# The Poisson's ratio, Fermi velocity and transverse speed of sound of crystals that contain cobalt

The table below lists the Poisson's ratio, Fermi velocity and transverse speed of sound of 19 crystals that contain cobalt, as calculated with r2SCAN in the unnamed plane-wave code.

```
crystal	Poisson's ratio	mean Fermi velocity (×10⁵ m/s)	transverse speed of sound (km/s)
CoNiSn2 (P4/mmm)	0.4447	4.04	1.272
CoGe2 (I4/mmm)	0.3750	5.38	2.105
FeCo2Pb (Heusler)	0.3375	9.45	2.274
TiCo2Hg (Heusler)	0.3559	2.86	2.323
LiSc2Co (Heusler)	0.3569	3.89	2.521
Al2CoAg (Heusler)	0.3534	5.38	2.683
MnCoRhGe (F-43m)	0.3195	6.58	2.930
MnCo2Sb (Heusler)	0.2898	8.21	3.103
LiCo2Sn (Heusler)	0.2640	4.72	3.143
TiCo2Sn (Heusler)	0.2732	4.52	3.284
TaCo2Rh (P4/mmm)	0.2628	3.56	3.422
GaFeCo2 (Heusler)	0.2742	4.88	3.472
Al2CoCu (Heusler)	0.3026	5.61	3.517
AlGaCo2 (Heusler)	0.2715	2.85	3.724
CoSi2 (I4/mmm)	0.2966	7.71	4.039
AlCo2Mo (P4/mmm)	0.2384	4.59	4.242
Al2CoNi (Heusler)	0.2314	8.81	4.316
LiAl2Co (Heusler)	0.2301	5.36	4.391
LiCo2Si (Heusler)	0.2142	5.39	4.599
```

The Fermi velocity and the transverse speed of sound did not appear to be related in any clear way for these crystals. For CoGe2 and LiAl2Co, the Fermi velocity was close (5.38 ×10⁵ m/s and 5.36 ×10⁵ m/s), whereas the transverse speed of sound was not: 2.105 km/s for CoGe2 and 4.391 km/s for LiAl2Co.